Here we have calculated the extinction coefficient at 193 nm and band gap for 12 crystals that contain calcium, using PBEsol as the method and GPAW 26.7.0 as the program, and collected the results in a table.

| crystal | structure | extinction coefficient at 193 nm | band gap (eV) |
|---|---|---|---|
| CaF2 | fluorite | 0.0 | 7.21 |
| Ca4H3F5 | P-43m | 0.4 | 4.70 |
| CaHF | half-Heusler | 0.5 | 4.54 |
| CaHF | P4/nmm | 0.8 | 2.44 |
| Ca4H7F | P-43m | 0.8 | 0.88 |
| CaAg2S2 | P-3m1 | 1.8 | 0.75 |
| CaAgAuSiS4 | C2 | 1.9 | 0.49 |
| CaAg2SiS4 | I222 | 1.8 | 0.36 |
| Ca3SiO | Pm-3m | 1.6 | 0.00 |
| CaH2 | fluorite | 0.9 | 0.00 |
| CaMg2AsN | P4/mmm | 1.8 | 0.00 |
| Ca3SnO | Pm-3m | 1.8 | 0.00 |

As a rule of thumb for this table, a higher extinction coefficient at 193 nm mostly comes with a smaller band gap, even if not every pair of crystals follows it. Not every pair follows the trend, however. CaAg2S2 has a higher extinction coefficient at 193 nm than CaH2, with 1.8 compared with 0.9, but its band gap of 0.75 eV is larger than the 0.00 eV of CaH2. Likewise, CaAgAuSiS4 and Ca3SiO do not follow the pattern. With 1.9, CaAgAuSiS4 has the higher extinction coefficient at 193 nm, compared with 1.6 for Ca3SiO, and yet the band gap of CaAgAuSiS4, which is 0.49 eV, is larger than that of Ca3SiO, which is 0.00 eV. If we sort the table by extinction coefficient at 193 nm, CaAgAuSiS4 comes out on top with 1.9, and CaF2 sits at the bottom with 0.0. If we separate the crystals that contain fluorine from the others, we find a mean extinction coefficient at 193 nm of 0.5 for these 5 and 1.7 for the remaining ones.